Here are 7 point defects in crystals that contain antimony. The distance to the site's neighbours and change in volume per atom in each row come from WC calculations run in SIESTA.

| crystal | crystal structure | defect | mean distance to neighbours (Å) | change in volume (%) |
|---|---|---|---|---|
| Ga2SbAs | P-4m2 | S-doped, cell of 32 atoms | 2.5069 | -0.992 |
| NiSb3 | Im-3 | 12.5% Fe | 2.5292 | -0.683 |
| Sr2SbF | P4/mmm | 25% O | 2.4040 | -0.648 |
| Li3Sb | P6_3/mmc | Cd-doped, cell of 24 atoms | 2.9559 | 0.098 |
| CsHgSb | P6_3/mmc | Te-doped, cell of 24 atoms | 2.9604 | 0.246 |
| Na3Sb | P6_3/mmc | Pb-doped, cell of 24 atoms | 3.3942 | 0.770 |
| ZnHgSn2Sb4 | I-4 | 20% Tl | 2.8949 | 1.042 |

Crystals with a larger distance to the site's neighbours mostly have a larger change in volume per atom too. Compare Te-doped CsHgSb and ZnHgSn2Sb4 with 20% Tl. The distance to the site's neighbours of Te-doped CsHgSb is larger, 2.9604 Å against 2.8949 Å, but its change in volume per atom is smaller: 0.246 % against 1.042 %. The change in volume per atom ranges from -0.992 % for S-doped Ga2SbAs up to 1.042 % for ZnHgSn2Sb4 with 20% Tl.